### Results for crystals that contain indium: band gaps

We calculate band gaps for 12 crystals that contain indium with RPBE, running SIESTA, and list the results below. Before these calculations, another method, PBEsol, relaxes the crystal structures. The column of mean atomic mass comes from the chemical formula alone. Calculations with RPBE usually underestimate band gaps compared with measured ones.

| crystal | band gap (eV) | mean atomic mass (u) |
|---|---|---|
| Ga5InAs6 (P31m) | 0.5 | 76 |
| Zn2AlInO5 (P6_3/mmc) | 2.0 | 39 |
| In2AuSb3 (Cc) | 0.0 | 132 |
| Y2ScAlIn4N8 (P3m1) | 1.1 | 51 |
| GaInN2 (Pmn2_1) | 0.6 | 53 |
| In2O3 (Pbcn) | 1.1 | 56 |
| MnInNi2 (Heusler) | 0.0 | 72 |
| Al7InN8 (Cmmm) | 3.8 | 26 |
| GaInCu2O4 (P-3m1) | 0.6 | 47 |
| AlGaInN3 (Cm) | 1.4 | 42 |
| AlGa2In2P5 (R3m) | 1.1 | 55 |
| AlIn2As3 (Imm2) | 0.7 | 80 |

We split the table: 6 crystals contain aluminium and average 1.7 eV for the band gap, the remaining ones 0.5 eV. The band gap and the mean atomic mass tend to move in opposite directions: a larger band gap usually comes with a lower mean atomic mass.

In2O3 and GaInCu2O4 do not fit the tendency. With the larger band gap (1.1 eV against 0.6 eV), In2O3 still has the higher mean atomic mass (56 u against 47 u). One more counterexample comes from AlIn2As3 and MnInNi2. For band gap, we get 0.7 eV for AlIn2As3 and 0.0 eV for MnInNi2. For mean atomic mass, we get 80 u for AlIn2As3 and 72 u for MnInNi2. So AlIn2As3 has the larger band gap but the higher mean atomic mass.